This table covers band gaps for 10 crystals that contain hafnium. The numbers come from calculations. They were run in VASP with r2SCAN+rVV10. Before these calculations, the structures were relaxed. The method for that step was PBE+D3(BJ). The atomic mass values are not results of the calculations. They follow from the composition in the formula.

```json
[
  {"crystal": "HfTiTe4", "structure": "P-3m1", "mean atomic mass (u)": 123, "band gap (eV)": 0.0},
  {"crystal": "HfTaSe4", "structure": "P2/m", "mean atomic mass (u)": 113, "band gap (eV)": 0.0},
  {"crystal": "HfSn3Se5S3", "structure": "Pm", "mean atomic mass (u)": 85, "band gap (eV)": 0.0},
  {"crystal": "Hf2BrN2Cl", "structure": "R3m", "mean atomic mass (u)": 83, "band gap (eV)": 2.3},
  {"crystal": "Zr3HfSe6S2", "structure": "Pm", "mean atomic mass (u)": 83, "band gap (eV)": 0.5},
  {"crystal": "ZrHfTaNbS8", "structure": "P2/m", "mean atomic mass (u)": 67, "band gap (eV)": 0.0},
  {"crystal": "ZrHf2SnS8", "structure": "P2/m", "mean atomic mass (u)": 69, "band gap (eV)": 0.2},
  {"crystal": "HfTe5", "structure": "Cmcm", "mean atomic mass (u)": 136, "band gap (eV)": 0.0},
  {"crystal": "ZrHfN2Cl2", "structure": "R3m", "mean atomic mass (u)": 61, "band gap (eV)": 2.2},
  {"crystal": "HfCl4", "structure": "P2/c", "mean atomic mass (u)": 64, "band gap (eV)": 4.4}
]
```

The mean band gap is 3.0 eV for the 3 crystals that contain chlorine. It is 0.1 eV for the remaining ones. There is an inverse trend here. Where the mean atomic mass is higher, the band gap is mostly smaller. Hf2BrN2Cl and ZrHfTaNbS8 break this trend. Hf2BrN2Cl has the higher mean atomic mass of the two, 83 u against 67 u. Yet its band gap is larger: 2.3 eV against 0.0 eV.